### Crystals that contain tantalum: calculated minimum direct gaps

The following table summarises minimum direct gaps for 18 crystals that contain tantalum. The values were computed in VASP 6.6.1 at the r2SCAN level. All calculations were performed on structures relaxed with LDA. The mean atomic mass follows directly from the formula of each crystal and is not a calculated result.

\begin{tabular}{lrr}
\hline
crystal & mean atomic mass (u) & minimum direct gap (eV) \\
\hline
TaMnAlIr (F-43m) & 114 & 0.621 \\
Ta3VO10 (Pm) & 54 & 1.884 \\
TaAg3Sb2O9 (P-3m1) & 59 & 2.025 \\
Ta2O5 (I4/mmm) & 63 & 2.126 \\
TaPb2BiO6 (I4/m) & 90 & 2.154 \\
TaNO (P2\_1/c) & 70 & 2.541 \\
Ta2O5 (C2/m) & 63 & 2.565 \\
Na3TaSb2O9 (P-3m1) & 42 & 3.030 \\
Ta2O5 (Pmm2) & 63 & 3.220 \\
ScTaO4 (P-4m2) & 48 & 3.465 \\
LuTaO4 (I-4m2) & 70 & 3.562 \\
TaNbB2O8 (I-4m2) & 35 & 3.566 \\
YTaO4 (I-4m2) & 56 & 3.600 \\
TaAlO4 (P-4m2) & 45 & 3.610 \\
LiTaO3 (R-3c) & 47 & 3.946 \\
Cs2RbTaO8 (I-42m) & 55 & 4.391 \\
Ca2TaAlO6 (I4/m) & 38 & 4.654 \\
Li7TaO6 (R3) & 23 & 5.339 \\
\hline
\end{tabular}

On the whole, the mean atomic mass is lower where the minimum direct gap is larger, although the tendency is not strict. An exception is seen for LuTaO4 and Ta3VO10: LuTaO4 has the larger minimum direct gap of the two (3.562 eV against 1.884 eV), yet its mean atomic mass is higher (70 u against 54 u). Of the crystals listed, Li7TaO6 has the largest minimum direct gap, at 5.339 eV, and TaMnAlIr the smallest, at 0.621 eV.